For this exercise we calculated the band gaps of 8 crystals that contain tellurium with HSE06@PBE, using GPAW 26.7.0, and collected the results in the table. The crystal structures had been relaxed with PBEsol before these calculations. The column with the mean atomic mass comes straight from the formula, not from the calculations.

```
crystal       structure  band gap (eV)  mean atomic mass (u)
Mg4TeS3           Pm-3m          2.728                  40.1
MoTeO6             P4mm          1.946                  39.9
Zn2Cd4Te3S3          C2          1.421                  88.3
Cd5PbTeSe3S2         Cm          1.384                  99.8
Zn6Te2SeS3         P3m1          1.234                  68.6
MgHgTe2             R3m          0.998                 120.0
Cd5HgTeSe5           Cm          0.943                 107.1
Ge3SnTe4             Cm          0.383                 105.9
```

The band gap ranges from 0.383 eV for Ge3SnTe4 to 2.728 eV for Mg4TeS3. Crystals with a larger band gap mostly have a lower mean atomic mass, although this is a tendency rather than a strict rule.

MgHgTe2 and Ge3SnTe4 go against this. The band gap is larger for MgHgTe2 (0.998 eV) than for Ge3SnTe4 (0.383 eV), whereas the mean atomic mass of MgHgTe2, 120.0 u, is higher than that of Ge3SnTe4, 105.9 u. The 4 crystals that contain sulfur have a mean band gap of 1.692 eV, the others one of 1.067 eV.